Results for crystals with the cubic Laves structure that contain lead: density and volume per atom

Using VASP with PBE, we computed the density and volume per atom of 8 crystals with the cubic Laves structure that contain lead. The table gives the values. The mean atomic mass was not a result of the calculations. It follows from the formula.

```
crystal  mean atomic mass (u)  density (g/cm³)  volume per atom (Å³)
SrPb2                     167             7.72                  36.0
TlPb2                     206             9.99                  34.3
Pb2Cl                     150             7.75                  32.1
Sn2Pb                     148             8.12                  30.3
HfPb2                     198            11.47                  28.6
IrPb2                     202            12.76                  26.3
Au2Pb                     200            14.98                  22.2
Ir2Pb                     197            17.39                  18.8
```

The volume per atom ranged from 18.8 Å³ for Ir2Pb to 36.0 Å³ for SrPb2. The volume per atom and the density mostly moved in opposite directions: where the volume per atom was larger, the density was usually lower. Comparing TlPb2 with Pb2Cl gave an exception. TlPb2 had a larger volume per atom, 34.3 Å³ against 32.1 Å³, and still a density that was higher, 9.99 g/cm³ against 7.75 g/cm³. For TlPb2 the volume per atom was larger than for Pb2Cl, yet the density was higher. This followed from the mean atomic mass, which was 206 u for TlPb2 and 150 u for Pb2Cl.